Crystals that contain lithium compared by minimum direct gaps

This table brings together 13 crystals that contain lithium and their minimum direct gaps. The numbers come from PBE0@PBE calculations run in GPAW 26.7.0. All calculations start from crystal structures relaxed with PBE. The mean atomic mass is fixed by the formula, so it is not a calculated result like the rest.

```
crystal           mean atomic mass (u)  minimum direct gap (eV)
RbLi6BiO6 (R-3m)                    31                     3.72
LiYSeO (P3m1)                       48                     3.45
LiAgGeO3 (Pmm2)                     39                     3.27
LiTa2HO6 (R3)                       47                     6.17
LiCl (CsCl type)                    21                     7.16
LiGaAs2O7 (C2)                      31                     5.21
NaLiNb2O6 (R3)                      31                     5.86
KLiPdBr4 (Pmmm)                     67                     3.01
Li2NbBiO6 (R3)                      41                     3.60
Li2SnN2 (P-3m1)                     32                     3.73
LiC (Immm)                           9                     5.36
Li2NbPO6 (R3)                       23                     5.96
NaLiTaNbSe6 (R3)                    78                     1.97
```

A larger minimum direct gap mostly goes with a lower mean atomic mass in this table, although the trend is not strict. Not all crystals follow this pattern. The minimum direct gap is larger for LiTa2HO6 (6.17 eV) than for RbLi6BiO6 (3.72 eV), whereas the mean atomic mass of LiTa2HO6 (47 u) is higher than that of RbLi6BiO6 (31 u). No crystal here goes above the minimum direct gap of LiCl, which is 7.16 eV, or below that of NaLiTaNbSe6, which is 1.97 eV.